Density, formation energy and volume per atom of crystals of space group R3m that contain arsenic

Calculations with PBEsol in VASP gave density, formation energy and volume per atom for 12 crystals of space group R3m that contain arsenic. The results are listed below. No calculation is needed for the mean atomic mass. The formula gives it.

| crystal | density (g/cm³) | formation energy (eV/atom) | mean atomic mass (u) | volume per atom (Å³) |
|---|---|---|---|---|
| Fe2AsI | 6.470 | 0.1665 | 78.4 | 20.1 |
| Al2Ga5Bi3As4 | 5.964 | -0.0997 | 94.9 | 26.4 |
| GaSbAsN | 5.938 | 0.1499 | 70.1 | 19.6 |
| ZnInAsTe | 5.641 | -0.2888 | 95.7 | 28.2 |
| Ga2In5SbAs6 | 5.537 | -0.1710 | 91.8 | 27.5 |
| AlGa2BAs4 | 4.838 | -0.1212 | 59.6 | 20.5 |
| CsLaAsCl | 4.573 | -1.4872 | 95.5 | 34.7 |
| CuSiAsS | 4.392 | -0.2978 | 49.7 | 18.8 |
| Al4B3As6N | 4.202 | -0.1062 | 43.1 | 17.0 |
| Al7SbAs5P | 3.629 | -0.3820 | 51.2 | 23.4 |
| K4HgAsP | 3.042 | -0.3952 | 66.1 | 36.1 |
| Al8SbAsP6 | 2.856 | -0.4353 | 37.4 | 21.7 |

Fe2AsI has the highest density in the table, 6.470 g/cm³. The lowest density belongs to Al8SbAsP6, with 2.856 g/cm³. A higher density mostly goes with a higher formation energy. Compare ZnInAsTe and Al4B3As6N. For ZnInAsTe, the density is 5.641 g/cm³, for Al4B3As6N it is 4.202 g/cm³. So the density of ZnInAsTe is higher. But the formation energy of ZnInAsTe, -0.2888 eV/atom, is lower than that of Al4B3As6N, -0.1062 eV/atom. A further exception follows. CsLaAsCl has a higher density than Al7SbAs5P (4.573 g/cm³ against 3.629 g/cm³). Its formation energy is lower (-1.4872 eV/atom against -0.3820 eV/atom). The mean density is 3.176 g/cm³ for the 3 crystals that contain phosphorus. It is 5.284 g/cm³ for the rest.